**Results for crystals of space group P3m1: volume per atom and density**

I ran r2SCAN calculations in VASP 6.6.1 for 17 crystals of space group P3m1, and the table gives their volume per atom and density. Mean atomic masses are taken from the formulas and are not calculated results.

```
crystal,volume per atom (Å³),density (g/cm³),mean atomic mass (u)
Hg3Te2Se,33.64,7.70,156.0
Si5Ge3,20.98,3.54,44.8
Sc2GaB3Sb6,23.14,5.52,76.9
Ti3Al2Mo3C4,12.40,5.95,44.5
TaSi4C5,11.14,5.26,35.3
Si7Ge3Sn2,22.93,3.93,54.3
AlGaIn2N4,13.22,6.00,47.8
AlB3P2N2,10.15,3.05,18.7
Zr3TiRe8,17.04,14.71,150.9
NaAu2Br2Cl,23.61,7.18,102.0
Al2Ga5Ge,21.87,4.51,59.4
ZrHfTiPb3O9,13.75,8.72,72.2
Ti3Ta5C4,13.39,11.33,91.4
AlGa7Sb4As4,25.89,5.22,81.4
PtSnPbC,21.27,10.40,133.3
SiGe5,22.31,4.85,65.2
TaNbSi3C5,11.86,5.86,41.8
```

The density and the mean atomic mass tend to move together in this set: crystals with a higher density usually have a higher mean atomic mass. The tendency does not hold for Ti3Al2Mo3C4 and SiGe5. With 5.95 g/cm³ against 4.85 g/cm³, Ti3Al2Mo3C4 has the higher density, but its mean atomic mass, 44.5 u, is lower than that of SiGe5, 65.2 u. SiGe5 is the less dense of the two even though its atoms are heavier. They take up more room, 22.31 Å³ per atom against 12.40 Å³ for Ti3Al2Mo3C4, and this is what decides it. Averaged over the 4 crystals that contain titanium, the density is 10.18 g/cm³. For the rest it is 5.62 g/cm³.

Calculations of this kind do not show whether all of these crystals can be made, and some of them exist only on paper.